The net spin moments per atom of 17 crystals that contain sulfur are tabulated below. I obtained them from calculations with LDA, carried out in Quantum ESPRESSO 7.5. I did not relax the structures in this step. They had been relaxed with rev-vdW-DF2 beforehand. Unlike the calculated columns, the mean atomic mass needs nothing beyond the formula.

```
crystal,structure,mean atomic mass (u),net moment per atom (μB)
ReWS4,P-6m2,83.05,0.00
VMoTeSe2S,P3m1,77.42,0.12
ReSnS4,P3m1,72.19,0.13
TaVW2S8,Imm2,71.34,0.00
VMoSe2S2,P-6m2,61.49,0.01
VMoSe2S2,P3m1,61.49,0.07
ZrVSe2S2,P-3m1,60.70,0.15
VSn3SeS7,P3m1,59.21,0.09
Ti2VSe4S2,P3m1,58.52,0.08
CrSBr,Pmmn,54.65,1.00
V2TeS3,P3m1,54.28,0.19
Ni2SBr2O,Pmm2,54.21,0.05
VSn2S6,P-3m1,53.41,0.11
V2WMoS8,P-6m2,53.18,0.00
VMoS4,P-6m2,45.86,0.00
CrS2,Fd-3m,38.71,0.67
MnPS3,C2/m,36.42,0.00
```

Knowing the mean atomic mass of a crystal in this set tells me little about its net spin moment per atom. With values of 54.65 u and 54.21 u, CrSBr and Ni2SBr2O are almost equal in mean atomic mass, yet their net spin moment per atom differs clearly: 1.00 μB against 0.05 μB. Some of these crystals exist only on paper, and calculations like these do not show which of them can be made.